**Table of distance to the site's neighbours and change in volume per atom for point defects in crystals that contain nitrogen**

The table lists the distance to the site's neighbours and change in volume per atom of 12 point defects in crystals that contain nitrogen, calculated with PBEsol in VASP.

| crystal | crystal structure | defect | mean distance to neighbours (Å) | change in volume (%) |
|---|---|---|---|---|
| GaB4N5 | R3m | 20% C | 1.594 | 0.48 |
| Si2N2O | Cmc2_1 | 12.5% Ga | 1.868 | 3.47 |
| B2PN | Cm | 5.56% Zn | 1.908 | 8.21 |
| Al5GaN6 | P31m | 5.56% O | 1.959 | 1.16 |
| SiGe5N8 | Pm | 10% Sb | 2.041 | 2.43 |
| TiN | I4/mmm | 25% C, −0.75% biaxial strain in the (001) plane | 2.084 | 0.91 |
| Al2PN | P3m1 | Ga-doped, −0.5% biaxial strain in the (0001) plane, cell of 36 atoms | 2.119 | 0.13 |
| Mg6SbPN2 | P4/mmm | 25% O | 2.161 | 1.03 |
| Nb3VN4 | P-6m2 | 6.25% C | 2.173 | 0.27 |
| VN | NiAs type | 5.56% S | 2.205 | 2.85 |
| TiW3C2N2 | P3m1 | Si-doped, cell of 32 atoms | 2.308 | 3.06 |
| WMoN2 | P3m1 | 12.5% S | 2.487 | 4.90 |

In this table, the change in volume per atom and the distance to the site's neighbours show no clear connection. No crystal in the table exceeds the change in volume per atom of B2PN with 5.56% Zn (8.21 %), and none falls below that of Ga-doped Al2PN (0.13 %).